**Mean nearest-neighbour distance and band gap in a set of crystals that contain cadmium**

We calculated the mean nearest-neighbour distance and band gap of 8 crystals that contain cadmium with LDA, using VASP, and the results are collected in the table.

| crystal | structure | mean nearest-neighbour distance (Å) | band gap (eV) |
|---|---|---|---|
| LiCdN | half-Heusler | 2.273 | 0.000 |
| Zn4CdS5 | I-4m2 | 2.320 | 1.745 |
| BeCdTeSe | Pmm2 | 2.404 | 1.006 |
| Al2CdS4 | spinel | 2.417 | 2.448 |
| ZnCd3Se2S2 | Cmm2 | 2.419 | 0.786 |
| HgCdSe2 | P3m1 | 2.619 | 0.000 |
| CdI2 | P3m1 | 2.947 | 2.041 |
| ErCd | CsCl type | 3.153 | 0.000 |

If we separate out the 3 crystals that contain sulfur, their mean band gap is 1.660 eV, against 0.609 eV for the rest. If we set the band gap against the mean nearest-neighbour distance, no clear pattern emerges for these crystals.